### Crystals that contain caesium: elastic constant C11 and mean nearest-neighbour distance

This page collects the calculated elastic constant C11 and mean nearest-neighbour distance of 16 crystals that contain caesium, obtained with PET-MAD-S 1.6 in UPET.

| crystal | C11 (GPa) | mean nearest-neighbour distance (Å) |
|---|---|---|
| CsTlI2 (P-3m1) | 15.0 | 3.6357 |
| Cs2HfI6 (Fm-3m) | 15.7 | 3.1377 |
| Cs2Rb2PBr (R-3m) | 17.0 | 3.4825 |
| CsAsTe2 (P4/mbm) | 19.2 | 3.0487 |
| Cs4WSnCl12 (P4/mmm) | 21.8 | 2.6950 |
| Cs2LiAlI6 (P4/mmm) | 28.1 | 3.0340 |
| Cs2CdPbI6 (Fm-3m) | 32.7 | 3.2668 |
| Cs2LiLaCl6 (P4/mmm) | 34.5 | 2.8764 |
| CsPbI3 (cubic perovskite) | 37.4 | 3.4364 |
| CsRbF2 (P4/mmm) | 42.8 | 2.9206 |
| Cs2NaScCl6 (Fm-3m) | 48.0 | 2.7632 |
| CsRbSnF6 (P3m1) | 48.8 | 2.2125 |
| CsGeI2F (P4/mmm) | 51.7 | 2.8607 |
| CsCdCl3 (cubic perovskite) | 61.4 | 2.8451 |
| CsY2AsC (P4mm) | 69.9 | 2.7368 |
| CsW2N6 (Fd-3m) | 110.2 | 2.1578 |

At 3.6357 Å, the mean nearest-neighbour distance of CsTlI2 is the largest in the table. At 2.1578 Å, that of CsW2N6 is the smallest. In most cases, a crystal with a larger mean nearest-neighbour distance has a lower elastic constant C11. CsRbF2 and Cs4WSnCl12 are an exception. With 2.9206 Å against 2.6950 Å, CsRbF2 has the larger mean nearest-neighbour distance, yet its elastic constant C11 of 42.8 GPa is higher than the 21.8 GPa of Cs4WSnCl12. The mean nearest-neighbour distance of Cs4WSnCl12 and of CsY2AsC is almost equal, 2.6950 Å and 2.7368 Å, yet the elastic constant C11 differs clearly, 21.8 GPa against 69.9 GPa.